Listed below are the mean nearest-neighbour distance, band gap and surface energy of 8 films with (100) faces that contain boron, as obtained from calculations at the r2SCAN level with VASP 6.6.1.

```
crystal        crystal structure    film  mean nearest-neighbour distance (Å)  band gap (eV)  surface energy (J/m²)
FeB2(100)                   Pnma  11.9 Å                               1.8037           0.00                    2.8
MgAlB4(100)                 Immm   7.6 Å                               1.9159           0.00                    2.7
LuNi2B2C(100)             I4/mmm   5.1 Å                               1.8172           0.00                    2.5
V3B2(100)                 P4/mbm   5.7 Å                               2.0220           0.00                    4.1
RuB2(100)                   Pmmn   7.1 Å                               1.8826           0.00                    2.7
YNi2B2C(100)              I4/mmm   3.5 Å                               1.7976           0.00                    2.3
LaNiBN(100)               P4/nmm   7.4 Å                               1.8552           0.00                    1.6
ZrBN2Cl(100)               I-4m2   3.9 Å                               1.6463           3.09                    0.4
```

The surface energy ranges from 0.4 J/m² for ZrBN2Cl(100) to 4.1 J/m² for V3B2(100). A positive relation between mean nearest-neighbour distance and surface energy is apparent. Crystals whose mean nearest-neighbour distance is larger generally have a higher surface energy, though not in every case. One departure from the trend concerns LaNiBN(100) and FeB2(100). With 1.8552 Å against 1.8037 Å, LaNiBN(100) has the larger mean nearest-neighbour distance, but its surface energy (1.6 J/m²) is lower than that of FeB2(100) (2.8 J/m²).